**Calculated change in volume per atom and distance to the site's neighbours of point defects in crystals that contain silver**

The table lists the change in volume per atom and distance to the site's neighbours of 16 point defects in crystals that contain silver. All values were calculated with PBEsol in GPAW 26.7.0.

| crystal | crystal structure | defect | change in volume (%) | mean distance to neighbours (Å) |
|---|---|---|---|---|
| CuAg5Sn2 | Pmm2 | 25% Ge | -1.826 | 2.8789 |
| Cu2AgSn | Pmm2 | 25% Zn | -3.411 | 2.7105 |
| Al4Ag | P-6m2 | Sn-doped, cell of 40 atoms | 1.616 | 2.9317 |
| Ag3Sb | Pmm2 | 16.7% Zn, −0.5% biaxial strain in the (001) plane | 0.254 | 2.9824 |
| Cu2Ag | P-3m1 | In-doped, cell of 27 atoms | 1.149 | 2.7270 |
| Zr2Ag | I4/mmm | 11.1% In | 0.633 | 3.0558 |
| Cu3Ag | P4/mmm | 16.7% Au, −2% biaxial strain in the (001) plane | 5.785 | 2.6688 |
| BaAg2S2 | P-3m1 | 16.7% K | -0.780 | 3.1267 |
| MgAg | R-3m | 25% Zn | -4.503 | 2.9021 |
| InAgSe2 | I-42d | Sn-doped, cell of 32 atoms | 0.746 | 2.6865 |
| Cu3Ag3Sn2 | Pmm2 | 25% In | -0.576 | 2.8633 |
| AlAg | R-3m | Au-doped, cell of 32 atoms | 0.128 | 2.8475 |
| Ag3Au3Sn2 | P-6m2 | 25% Bi | 2.216 | 3.0210 |
| GaAgTe2 | I-42d | 25% Hg | 1.711 | 2.7826 |
| AgPTeS | Cc | 12.5% As | -1.759 | 2.3585 |
| Li3Ag5 | P3m1 | 20% Zn | -1.785 | 2.8051 |

There is no clear connection between the change in volume per atom and the distance to the site's neighbours in these data. BaAg2S2 with 16.7% K has the largest distance to the site's neighbours in the table, 3.1267 Å. The smallest distance to the site's neighbours belongs to AgPTeS with 12.5% As, with 2.3585 Å.